Point defects in crystals that contain bismuth: calculated outward shift of the neighbours, maximum gap near the Fermi level, defect formation energy and maximum shift of a host atom

Collected here are the outward shift of the neighbours, maximum gap near the Fermi level, defect formation energy and maximum shift of a host atom of 8 point defects in crystals that contain bismuth. None of the values is taken from experiment, since each was obtained in an r2SCAN calculation with VASP.

```
crystal     crystal structure                                                              defect  mean outward shift of neighbours (Å)  max. gap near the Fermi level (eV)  defect formation energy (eV)  max. shift of a host atom (Å)
Sc2Ni2BiSb                R3m                  Sb-on-Sc antisite (10-fold site), cell of 24 atoms                                   0.0                                 0.3                         3.400                            0.1
Na3BiSe4                I-43m                                 Se-on-Bi antisite, cell of 32 atoms                                  -0.2                                 1.0                         1.315                            0.2
ZrCoBi           half-Heusler                                        Bi vacancy, cell of 23 atoms                                   0.0                                 0.4                         5.033                            0.0
ScBiSO2                 P-6m2                           O vacancy (4-fold site), cell of 29 atoms                                  -0.1                                 1.0                         3.695                            0.1
Cs2AgBiF6               Fm-3m                                        Cs vacancy, cell of 29 atoms                                   0.1                                 3.4                         4.455                            0.2
BiSbTe2Se                   –  Se-on-Sb antisite (next to 1 Se and 5 Te), sheet, cell of 20 atoms                                   0.1                                 0.6                         1.123                            0.8
BiSbTe3                     –                          Te-on-Bi antisite, sheet, cell of 20 atoms                                   0.0                                 0.2                         1.333                            0.5
Na3Bi                P6_3/mmc                                        Bi vacancy, cell of 23 atoms                                   0.1                                 0.7                         1.880                            0.5
```

The calculated maximum shift of a host atom reaches its largest value for the Se-on-Sb antisite in BiSbTe2Se, namely 0.8 Å, and its smallest for the Bi vacancy in ZrCoBi, namely 0.0 Å. On the whole, the maximum shift of a host atom is smaller where the defect formation energy is higher, even if not every pair of crystals follows this pattern. Not all crystals follow the trend, as the Cs vacancy in Cs2AgBiF6 and the Sb-on-Sc antisite in Sc2Ni2BiSb show. The defect formation energy is higher for the Cs vacancy in Cs2AgBiF6 (4.455 eV versus 3.400 eV), but the maximum shift of a host atom of the Cs vacancy in Cs2AgBiF6, 0.2 Å, is larger than that of the Sb-on-Sc antisite in Sc2Ni2BiSb, 0.1 Å. Splitting the table into the 3 crystals that contain antimony and the rest, we obtain mean maximum shift of a host atom values of 0.5 Å and 0.2 Å, respectively.